### Properties of crystals of space group C2/m: volume per atom and density

For 6 crystals of space group C2/m, the volume per atom and density were computed with PET-OMAD-S using UPET, and the results are given in the table. The chemical formula fixes the mean atomic mass, so this quantity requires no calculation.

```
crystal	volume per atom (Å³)	density (g/cm³)	mean atomic mass (u)
YAl3O6	11.39	3.874	27
Al5Ga2	16.44	3.959	39
Y2Sc5N7	12.05	4.927	36
Ba2LaTaO6	16.11	7.117	69
Ag3BiSe4	22.21	7.931	106
In2Ni3Sb2	17.58	8.762	93
```

Values of the volume per atom extend from 22.21 Å³ in the case of Ag3BiSe4 to 11.39 Å³ in the case of YAl3O6. In most cases, a crystal with a higher mean atomic mass than another also has the larger volume per atom of the two. The tendency does not hold for Ba2LaTaO6 and Al5Ga2: Ba2LaTaO6 has the higher mean atomic mass of the two, 69 u against 39 u, but its volume per atom, 16.11 Å³, is smaller than that of Al5Ga2, 16.44 Å³.